For 9 crystals of space group I-4, the minimum direct gaps were calculated with r2SCAN using VASP, and the results are given below. All structures used here had first been relaxed with LDA. The mean atomic mass is taken from the formula, so it is not an output of the calculations.

| crystal | minimum direct gap (eV) | mean atomic mass (u) |
|---|---|---|
| ZrSi5N8 | 3.97 | 25 |
| SrTiSnPbO6 | 3.41 | 56 |
| SiGe5N8 | 3.12 | 36 |
| SrHfTiPbO6 | 3.09 | 62 |
| HfGe5N8 | 2.16 | 47 |
| Ge5SnN8 | 2.15 | 42 |
| In2CdTe4 | 1.39 | 122 |
| In2HgTe4 | 1.04 | 134 |
| MgGePb2N4 | 0.65 | 71 |

Among these crystals, the minimum direct gap is largest for ZrSi5N8 (3.97 eV) and smallest for MgGePb2N4 (0.65 eV). Crystals with a larger minimum direct gap mostly have a lower mean atomic mass. Compared with Ge5SnN8, SrTiSnPbO6 has a larger minimum direct gap (3.41 eV against 2.15 eV) but a higher mean atomic mass (56 u against 42 u), which runs against the trend.